Listed are 7 films with (0001) faces together with their work function, mean nearest-neighbour distance and surface energy. The numbers come from calculations with WC, run in SIESTA 5.4.2.

| crystal | crystal structure | film | work function (eV) | mean nearest-neighbour distance (Å) | surface energy (J/m²) |
|---|---|---|---|---|---|
| Ti2O3(0001) | R-3c | 9.3 Å | 2.6 | 1.93 | 1.967 |
| Rh2O3(0001) | R-3c | 4.7 Å | 5.2 | 1.95 | 1.472 |
| Fe3Ni2(0001) | R-3m | 8.1 Å | 3.4 | 2.32 | 2.898 |
| CoNi2(0001) | P-3m1 | 18.0 Å | 4.9 | 2.43 | 2.454 |
| Li3Ag(0001) | P6_3/mmc | 9.3 Å | 3.1 | 2.74 | 0.758 |
| Ag3Sn(0001) | P6_3/mmc | 9.5 Å | 4.4 | 2.93 | 0.850 |
| Pb(0001) | hcp | 5.8 Å | 3.7 | 3.33 | 0.340 |

Crystals with a higher surface energy tend to have a smaller mean nearest-neighbour distance, though the trend has exceptions. Compare Fe3Ni2(0001) with Ti2O3(0001). The surface energy is 2.898 J/m² for Fe3Ni2(0001) and 1.967 J/m² for Ti2O3(0001), so Fe3Ni2(0001) has the higher surface energy. Even so, its mean nearest-neighbour distance is larger: 2.32 Å against 1.93 Å.